Data on maximum zone-centre phonon frequency without LO shift and density for crystals of space group C222

The table below holds the maximum zone-centre phonon frequency without LO shift and density of 17 crystals of space group C222, obtained from SevenNet-l3i5 calculations performed in SevenNet 0.13.0.

| crystal | max. phonon at Γ, no LO shift (cm⁻¹) | density (g/cm³) |
|---|---|---|
| AuSn2Bi2 | 96.94 | 10.016 |
| AuSn8Sb | 123.47 | 7.475 |
| CoNiSn8 | 150.63 | 7.712 |
| Cr2MoSn6 | 165.81 | 8.155 |
| AuHgGe8 | 180.98 | 7.734 |
| GaAlSb2 | 210.80 | 5.888 |
| ZrTi3Se8 | 255.51 | 5.155 |
| TiCr2Ge6 | 286.62 | 7.315 |
| Al4Ni2Mo3 | 324.15 | 6.616 |
| ZrV3Si8 | 462.71 | 4.718 |
| Hf2CoNi3Si4 | 495.85 | 8.608 |
| ZnBe2Br6 | 555.10 | 2.919 |
| Ti3WO8 | 688.48 | 5.090 |
| ZrTi2MoO8 | 740.84 | 4.346 |
| Zr3HfO8 | 774.07 | 5.465 |
| Zr2GeO6 | 941.49 | 2.808 |
| Ti2GeO6 | 970.15 | 2.537 |

The maximum zone-centre phonon frequency without LO shift spans from 96.94 cm⁻¹ for AuSn2Bi2 to 970.15 cm⁻¹ for Ti2GeO6. Crystals with a higher density tend to have a lower maximum zone-centre phonon frequency without LO shift. Hf2CoNi3Si4 departs from this trend: its density of 8.608 g/cm³ exceeds the 5.888 g/cm³ of GaAlSb2, yet its maximum zone-centre phonon frequency without LO shift of 495.85 cm⁻¹ is higher than the 210.80 cm⁻¹ of GaAlSb2. With similar densities of 5.155 g/cm³ and 5.090 g/cm³, ZrTi3Se8 and Ti3WO8 still differ markedly in maximum zone-centre phonon frequency without LO shift: 255.51 cm⁻¹ against 688.48 cm⁻¹. The 5 crystals that contain oxygen have a mean maximum zone-centre phonon frequency without LO shift of 823.01 cm⁻¹, the others one of 275.71 cm⁻¹.